**Computed values of effective electron mass and mean nearest-neighbour distance for sheets that contain selenium**

Using LDA in CP2K, the effective electron mass and mean nearest-neighbour distance were calculated for 11 sheets that contain selenium, and these values make up the table below.

```
crystal            form  electron mass (mₑ)  mean nearest-neighbour distance (Å)
Mo2Te2SeS  single layer               0.756                               2.5185
MoSeS          2 layers               0.690                               2.4293
MoSe2          2 layers               0.600                               2.5100
SnSeS          2 layers               0.320                               2.6029
Ga2TeSe        2 layers               0.133                               2.4786
InSe           3 layers               0.128                               2.6271
GaSe           3 layers               0.125                               2.4275
BiSbSe3    single layer               0.108                               2.8344
Bi2Se3         2 layers               0.094                               2.8787
BiSbTe2Se      2 layers               0.092                               2.9641
BiSbTeSe2      2 layers               0.088                               2.8714
```

There is a tendency in the table for a larger effective electron mass to go together with a smaller mean nearest-neighbour distance, even if not every crystal fits it. Mo2Te2SeS does not follow this trend, however: its effective electron mass is larger than that of GaSe (0.756 mₑ against 0.125 mₑ), yet its mean nearest-neighbour distance, 2.5185 Å, is larger than the 2.4275 Å of GaSe. Of all the crystals in the table, BiSbTe2Se has the largest mean nearest-neighbour distance at 2.9641 Å, while GaSe has the smallest mean nearest-neighbour distance at 2.4275 Å.